## Work function and density of states near the Fermi level of films that contain molybdenum

Below are the work function and density of states near the Fermi level of 10 films that contain molybdenum. The calculations used PBEsol as implemented in SIESTA. Structure relaxation was done separately, with PBE, before these runs.

```
crystal,crystal structure,film,work function (eV),DOS within 0.2 eV of the Fermi level (states/eV per atom)
RuMo(11-20),R-3m,9.7 Å,4.0,1.1
TiMoSi4(110),F222,8.2 Å,4.1,0.5
Nb2Mo3(100),C2/m,19.6 Å,3.7,0.6
NbMoAs4(100),C2/m,16.8 Å,4.7,0.5
TiMo(010),Cmmm,11.7 Å,4.2,1.2
NbMo6(111),–,"13 Å, Nb at the surface",3.1,0.9
TiRe2Mo(110),Heusler,11.0 Å,4.3,0.9
Nb2WMo2(010),Fmm2,4.6 Å,4.2,1.1
MoC(11-20),WC type,8.7 Å,4.1,0.5
MoN(11-20),WC type,5.7 Å,4.3,0.5
```

NbMoAs4(100) has the largest work function in the table, 4.7 eV, and NbMo6(111) has the smallest work function, 3.1 eV. Sorting the rows by work function leaves the density of states near the Fermi level without any recognisable pattern.